Below are formation energy and effective electron mass of 10 crystals of space group P4/mmm that contain oxygen. None of the values is measured. They were computed in the unnamed plane-wave code with PBEsol.

| crystal | formation energy (eV/atom) | electron mass (mₑ) |
|---|---|---|
| Ba3ZrTi2O9 | -3.2594 | 0.64 |
| Ba2CaTi3O9 | -3.2079 | 0.56 |
| Ca2ZrTiO6 | -3.1639 | 0.58 |
| LuAl2BiO6 | -2.6294 | 0.41 |
| Sc2ZrPbO6 | -2.5716 | 0.42 |
| RbKNb2O6 | -2.5565 | 0.38 |
| ZrTiPb2O6 | -2.4135 | 0.27 |
| ZrSnPb2O6 | -1.9623 | 0.28 |
| BaHfIn2O6 | -1.8287 | 0.45 |
| HfGe2SnO6 | -1.6073 | 0.28 |

- The formation energy and the effective electron mass tend to move in opposite directions. Crystals with a higher formation energy mostly have a smaller effective electron mass.
- The trend fails for BaHfIn2O6 and RbKNb2O6. By formation energy, BaHfIn2O6 is ahead: -1.8287 eV/atom against -2.5565 eV/atom. By effective electron mass, the result is larger for BaHfIn2O6: 0.45 mₑ against 0.38 mₑ.
- A mean formation energy of -3.0112 eV/atom holds for the 4 crystals that contain titanium. The remaining ones average -2.1926 eV/atom.
- No crystal here exceeds HfGe2SnO6 in formation energy, at -1.6073 eV/atom. None falls below Ba3ZrTi2O9, at -3.2594 eV/atom.

These are calculated crystals. Some have not been made and exist only on paper. The calculations do not show which can be.